For 6 crystals that contain fluorine we calculated the band gaps with B3PW91 in VASP 6.6.1, and the table collects the results. These calculations use structures that were relaxed with a different method, r2SCAN. The mean atomic mass is not a calculated result. It follows directly from the formula.

```
crystal  structure  mean atomic mass (u)  band gap (eV)
CaF2          Pnnm                  26.0           9.31
CaF2      fluorite                  26.0           9.72
BaTiF6        R-3m                  37.4           6.85
CaF2          Pnma                  26.0          10.21
Ca3PbF8      Pm-3m                  40.0           6.87
CaF2        rutile                  26.0           9.30
```

The band gap spans from 6.85 eV for BaTiF6 up to 10.21 eV for CaF2 (Pnma). As a rough pattern, crystals with a higher mean atomic mass tend to have a smaller band gap, though not every pair follows it. One pair that breaks the pattern is Ca3PbF8 and BaTiF6. The mean atomic mass of Ca3PbF8 is 40.0 u and that of BaTiF6 is 37.4 u, yet the band gap of Ca3PbF8, 6.87 eV, is larger than the 6.85 eV of BaTiF6.